### On the density of states near the Fermi level and work function of films with (001) faces that contain copper

Calculations with PBE in CP2K 2026.2 provide the density of states near the Fermi level and work function of 8 films with (001) faces that contain copper, which are set out in the table below. Before these calculations were carried out, the crystal structures had been relaxed with a different method, PBEsol.

```json
[
  {"crystal": "Cu2Au(001)", "crystal structure": "–", "film": "11 Å, Au at the surface", "DOS within 0.2 eV of the Fermi level (states/eV per atom)": 0.294, "work function (eV)": 5.140},
  {"crystal": "Ni2CuRu2(001)", "crystal structure": "C2/m", "film": "5.4 Å", "DOS within 0.2 eV of the Fermi level (states/eV per atom)": 2.210, "work function (eV)": 5.008},
  {"crystal": "Co2Cu3(001)", "crystal structure": "Immm", "film": "6.1 Å", "DOS within 0.2 eV of the Fermi level (states/eV per atom)": 0.814, "work function (eV)": 4.732},
  {"crystal": "Mg5Zn3Cu2O10(001)", "crystal structure": "–", "film": "11 Å, Cu at the surface", "DOS within 0.2 eV of the Fermi level (states/eV per atom)": 0.218, "work function (eV)": 4.644},
  {"crystal": "Cu(001)", "crystal structure": "fcc", "film": "7.1 Å", "DOS within 0.2 eV of the Fermi level (states/eV per atom)": 0.324, "work function (eV)": 4.642},
  {"crystal": "TiNbCu2(001)", "crystal structure": "P2/m", "film": "8.8 Å", "DOS within 0.2 eV of the Fermi level (states/eV per atom)": 1.141, "work function (eV)": 4.449},
  {"crystal": "Al2Cu3(001)", "crystal structure": "–", "film": "10 Å, Al at the surface", "DOS within 0.2 eV of the Fermi level (states/eV per atom)": 0.310, "work function (eV)": 4.405},
  {"crystal": "MgAl2Cu(001)", "crystal structure": "Cmcm", "film": "14.2 Å", "DOS within 0.2 eV of the Fermi level (states/eV per atom)": 0.349, "work function (eV)": 4.381}
]
```

Of all the crystals listed, Ni2CuRu2(001) shows the highest density of states near the Fermi level (2.210 states/eV per atom), while the lowest density of states near the Fermi level belongs to Mg5Zn3Cu2O10(001) (0.218 states/eV per atom). For the crystals considered here, knowing the work function says little about the density of states near the Fermi level, as no consistent relation between them can be seen.